### Surface energy and mean nearest-neighbour distance of films that contain nitrogen

The table below lists the surface energy and mean nearest-neighbour distance of 11 films that contain nitrogen, all calculated with PET-MAD-S 1.6 in UPET.

| crystal | crystal structure | film | surface energy (J/m²) | mean nearest-neighbour distance (Å) |
|---|---|---|---|---|
| Sr2N(11-20) | R-3m | 9.5 Å | 0.6 | 2.42 |
| Sc3In2N5(110) | I4/mmm | 4.6 Å | 1.1 | 2.18 |
| ZrTiN2(11-20) | R-3m | 6.2 Å | 2.9 | 2.05 |
| Ga2AsN(11-20) | P3m1 | 3.6 Å | 0.1 | 1.98 |
| TiNbN2(11-20) | P3m1 | 6.4 Å | 1.7 | 1.94 |
| Ti4MoN5(100) | C2/m | 4.3 Å | 3.0 | 1.94 |
| WN(11-20) | wurtzite | 5.8 Å | 1.4 | 1.94 |
| InAlN2(100) | Pmn2_1 | 8.2 Å | 1.7 | 1.91 |
| MgSiN2(100) | Pna2_1 | 5.3 Å | 1.9 | 1.74 |
| B2PN(11-20) | R3m | 5.8 Å | 0.0 | 1.57 |
| BN(110) | zinc blende | 9.0 Å | 2.9 | 1.52 |

There is no obvious link between mean nearest-neighbour distance and surface energy among these crystals. Despite nearly matching mean nearest-neighbour distance (1.94 Å for Ti4MoN5(100), 1.91 Å for InAlN2(100)), the two differ clearly in surface energy, with 3.0 J/m² and 1.7 J/m².